For 10 crystals that contain arsenic, we calculate the band gap, effective hole mass and effective electron mass with GLLB-SC, running the calculations in GPAW 26.7.0, and collect the results in the table below. We take the structures as relaxed with PBEsol and do not relax them again.

```
crystal     structure  band gap (eV)  hole mass (mₑ)  electron mass (mₑ)
Ga3AlAs4        P-43m            1.5           0.157                 0.1
Ga3InAs2P2       Pmm2            1.3           0.167                 0.1
AlGa2As3        I-4m2            1.6           0.170                 0.1
AlInAs2         I-42d            1.7           0.189                 0.1
Al2GaAs3         P3m1            1.9           0.211                 0.1
Al2AsP          P-4m2            2.2           0.335                 0.3
Al2AsP           P3m1            2.9           0.388                 0.3
B6SbAsP4         C222            1.2           0.273                 0.3
MgSiAs2         I-42d            2.2           0.289                 0.4
K2GeAs2          Ibam            2.1           1.246                 1.5
```

No crystal here has a band gap above that of Al2AsP (P3m1), 2.9 eV, and none falls below that of B6SbAsP4, 1.2 eV. Where the band gap is larger, the effective hole mass tends to be larger too.

With a band gap of 1.6 eV, AlGa2As3 outranks B6SbAsP4 at 1.2 eV. Its effective hole mass, however, comes out smaller: 0.170 mₑ for AlGa2As3 against 0.273 mₑ for B6SbAsP4. The 4 crystals that contain gallium have a mean band gap of 1.6 eV, while the others average 2.0 eV.